## The change in volume per atom, density of states near the Fermi level and distance to the site's neighbours of point defects in crystals that contain tungsten

Below are 13 point defects in crystals that contain tungsten. For each, the change in volume per atom, density of states near the Fermi level and distance to the site's neighbours were calculated. The calculations used r2SCAN in VASP.

```
crystal	crystal structure	defect	change in volume (%)	DOS within 0.4 eV of the Fermi level (states/eV per atom)	mean distance to neighbours (Å)
RuWO4	Cmmm	12.5% P	10.272	0.28	2.24
ZrWS4	Pc	12.5% Sb	6.675	0.46	3.04
Al5W3	Pmmm	10% Cd	3.159	0.55	2.85
TaWCN	Pmm2	12.5% Bi	2.349	0.15	2.41
Ti4WC5	R-3m	25% Nb	2.110	0.29	2.21
WSi3C4	P3m1	16.7% Al	2.075	0.26	1.99
Ta2W3CN4	P-6m2	8.33% O	1.526	0.33	2.36
TiWSi2	P-6m2	25% Ga	1.212	0.53	2.84
W	bcc	Ce-doped, cell of 32 atoms	1.206	0.45	2.78
W5Mo3	C2/m	11.1% Re	-0.229	0.51	2.73
WSiC2	P3m1	N-doped, cell of 32 atoms	-0.796	0.33	1.93
WMo2	CdI2 type	16.7% Cr	-1.593	0.55	2.70
WB3	R-3m	25% V	-1.730	0.10	2.30
```

For ZrWS4 with 12.5% Sb, the distance to the site's neighbours is 3.04 Å. No other crystal here reaches that. At the other end stands N-doped WSiC2, with 1.93 Å. The density of states near the Fermi level tends to follow the distance to the site's neighbours. It is mostly higher where the distance to the site's neighbours is larger. TaWCN with 12.5% Bi and N-doped WSiC2 break the tendency. With 2.41 Å, the distance to the site's neighbours of TaWCN with 12.5% Bi is larger than the 1.93 Å of N-doped WSiC2. Its density of states near the Fermi level, 0.15 states/eV per atom, is lower than the 0.33 states/eV per atom of N-doped WSiC2. The mean distance to the site's neighbours is 2.18 Å for the 5 crystals that contain carbon. It is 2.69 Å for the remaining ones.